For 14 crystals that contain oxygen, the Young's modulus, mean nearest-neighbour distance and transverse speed of sound were calculated with PET-OMAD-S in UPET. The results are listed in the table below.

| crystal | Young's modulus (GPa) | mean nearest-neighbour distance (Å) | transverse speed of sound (km/s) |
|---|---|---|---|
| Mg2WMoH4O10 (P1) | 74.1 | 1.54 | 2.748 |
| CrRe2MoO12 (I4/mmm) | 314.5 | 1.84 | 4.649 |
| NaReO4 (I4_1/a) | 32.9 | 1.87 | 1.528 |
| CaWO4 (I4_1/amd) | 72.8 | 1.88 | 2.255 |
| WMoO6 (Fm-3m) | 303.0 | 1.90 | 4.572 |
| Li2WGeO6 (R-3) | 253.0 | 1.91 | 4.006 |
| In2CoAg3O6 (C2/m) | 100.8 | 2.00 | 2.225 |
| ZrSn3O8 (R-3) | 246.8 | 2.07 | 3.655 |
| SrTiO3 (cubic perovskite) | 277.1 | 2.11 | 4.657 |
| TiSO (P2_13) | 148.4 | 2.11 | 3.671 |
| GeSnO3 (cubic perovskite) | 181.1 | 2.17 | 3.336 |
| Zn3CdO4 (Pm-3m) | 170.3 | 2.20 | 2.970 |
| Ba2YBiO6 (Fm-3m) | 174.2 | 2.29 | 3.129 |
| Zr4C3O (Cmmm) | 333.1 | 2.30 | 4.410 |

In most of the table, where the Young's modulus is higher, the transverse speed of sound is higher as well. Compare Zr4C3O (Young's modulus 333.1 GPa, transverse speed of sound 4.410 km/s) with SrTiO3 (Young's modulus 277.1 GPa, transverse speed of sound 4.657 km/s). The Young's modulus is higher for Zr4C3O, but the transverse speed of sound is lower, contrary to the tendency. The Young's modulus ranges from 32.9 GPa for NaReO4 to 333.1 GPa for Zr4C3O.